**Mean nearest-neighbour distance, density and minimum direct gap of crystals of three elements**

Listed below are the mean nearest-neighbour distance, density and minimum direct gap of 19 crystals of three elements, as calculated with PBEsol in Quantum ESPRESSO. No calculation is needed for the mean atomic mass, which follows from the formula alone.

```
crystal     structure  mean nearest-neighbour distance (Å)  mean atomic mass (u)  density (g/cm³)  minimum direct gap (eV)
NaMgF3           Pnma                                2.050                  20.9              3.1                    6.878
Li2CO3           C2/m                                1.541                  12.3              2.3                    4.685
BiPO4            Cmcm                                1.688                  50.7              6.3                    4.072
Zr3HfO8          C222                                2.061                  48.3              5.7                    4.059
Al2BN3          P-3m1                                1.918                  17.8              4.0                    3.955
ZnSiO3           Amm2                                1.704                  28.3              3.6                    2.910
MgZnO2           Pmmn                                2.106                  30.4              5.3                    2.872
ZnAl2S4        spinel                                2.342                  35.4              3.3                    2.389
AlGaO3           Imma                                1.847                  28.9              5.2                    2.003
InAlN2             Pm                                2.119                  42.5              6.7                    1.811
Sr2NCl           R-3m                                2.716                  56.2              4.2                    1.784
ZrPdSi   half-Heusler                                2.612                  75.2              6.8                    1.202
MgRh2O4        spinel                                2.019                  42.0              6.3                    1.053
MgGeS3            R-3                                2.411                  38.6              3.4                    1.038
CdZnS2          P-6m2                                2.422                  60.5              4.7                    0.828
Mg6As3P          R-3m                                2.614                  40.2              2.9                    0.734
ZrHf3S8         P-4m2                                2.524                  73.6              6.2                    0.611
YTeF           P4/nmm                                2.678                  78.5              6.6                    0.316
TlBiTe2          R-3m                                3.189                 167.1              8.2                    0.222
```

At the top end of the minimum direct gap range stands NaMgF3 with 6.878 eV. The bottom end is TlBiTe2 with 0.222 eV. Crystals with a larger mean nearest-neighbour distance mostly have a smaller minimum direct gap, though not every pair follows this. One exception is ZnAl2S4: its mean nearest-neighbour distance is larger than that of MgRh2O4 (2.342 Å against 2.019 Å), yet its minimum direct gap is larger, at 2.389 eV against 1.053 eV. With mean nearest-neighbour distance values of 2.050 Å and 2.019 Å, NaMgF3 and MgRh2O4 are almost alike in this respect. Their minimum direct gap, however, differs clearly, at 6.878 eV and 1.053 eV.